Table of minimum optical phonon frequency, band gap and maximum zone-centre phonon frequency without LO shift for crystals that contain sulfur

Here we look at 10 crystals that contain sulfur. The table shows their minimum optical phonon frequency, band gap and maximum zone-centre phonon frequency without LO shift. We calculated these values with PBEsol, using the unnamed code. Note the mean atomic mass in the table. It depends only on the formula and is not a calculation result.

```
crystal,min. optical phonon at Γ (cm⁻¹),band gap (eV),mean atomic mass (u),"max. phonon at Γ, no LO shift (cm⁻¹)"
Ta2SeS (P-6m2),104,0.0,118.2,348.9
Pb2Se3S (Fmm2),-51,0.0,113.9,354.6
CdPb5S6 (C2/m),48,0.7,111.7,243.3
SrLa3As3S (P-6m2),25,0.6,95.1,261.3
Sr2Au2SeSF2 (P4mm),-102,0.3,89.8,289.5
BaSnS2 (P2_1/c),24,1.6,80.0,276.0
Zn3HgS4 (Pm),32,1.1,65.6,339.6
VS2 (rutile),47,0.0,38.4,432.0
Sr2MgB2S6 (C2/m),-62,1.5,37.6,862.4
MnSO4 (Cmcm),91,1.2,25.2,1195.6
```

Which crystal has the highest minimum optical phonon frequency? The answer is Ta2SeS, with 104 cm⁻¹. The lowest minimum optical phonon frequency is found for Sr2Au2SeSF2, with -102 cm⁻¹. Does the band gap depend on the minimum optical phonon frequency here? The table gives no clear sign of it. Some crystals contain strontium. There are 3 of them. On average, their minimum optical phonon frequency is -46 cm⁻¹. For the others, the average is 42 cm⁻¹. Band gaps from PBEsol are usually on the small side. Measurements tend to give larger values. Check the table for negative phonon frequencies first. A negative number marks an imaginary frequency. If the table has one, the structure is not stable as it stands.